A table of longitudinal speed of sound, transverse speed of sound and formation energy for crystals of space group Fm-3m that contain oxygen

The table lists longitudinal speed of sound, transverse speed of sound and formation energy for 14 crystals of space group Fm-3m that contain oxygen. All values were obtained from PBEsol calculations in the unnamed plane-wave code.

```
crystal    longitudinal speed of sound (km/s)  transverse speed of sound (km/s)  formation energy (eV/atom)
KBaTa2O6                                 6.63                             3.782                      -2.900
KLiTa2O6                                 7.36                             4.215                      -2.671
Ba2ZrRuO6                                6.65                             3.738                      -2.651
Sr2HfPbO6                                5.67                             3.075                      -2.529
Sr2ZrPdO6                                6.97                             3.890                      -2.458
Ba2AlOsO6                                6.16                             3.496                      -2.372
Ca2LiReO6                                5.88                             3.287                      -2.339
BaSrGe2O6                                7.04                             4.261                      -2.264
Ba2SbPO6                                 6.14                             3.323                      -2.216
Ba2GaOsO6                                5.87                             3.239                      -2.081
Ba2InOsO6                                5.72                             3.154                      -2.022
K2ZrRuO6                                 7.94                             4.559                      -1.994
K2TaBiO6                                 6.44                             3.824                      -1.938
LiInW2O6                                 6.58                             3.430                      -1.855
```

A higher longitudinal speed of sound mostly goes with a higher transverse speed of sound, though not in every case. An exception is Ba2ZrRuO6, whose longitudinal speed of sound of 6.65 km/s exceeds that of K2TaBiO6 (6.44 km/s), yet whose transverse speed of sound (3.738 km/s) is lower than that of K2TaBiO6 (3.824 km/s).

Longitudinal speed of sound decreases monotonically along Ba2AlOsO6 6.16 km/s, Ba2GaOsO6 5.87 km/s, Ba2InOsO6 5.72 km/s, where a single element moves down its group. Among the 3 crystals that contain zirconium, the mean longitudinal speed of sound is 7.19 km/s. For all others it is 6.32 km/s.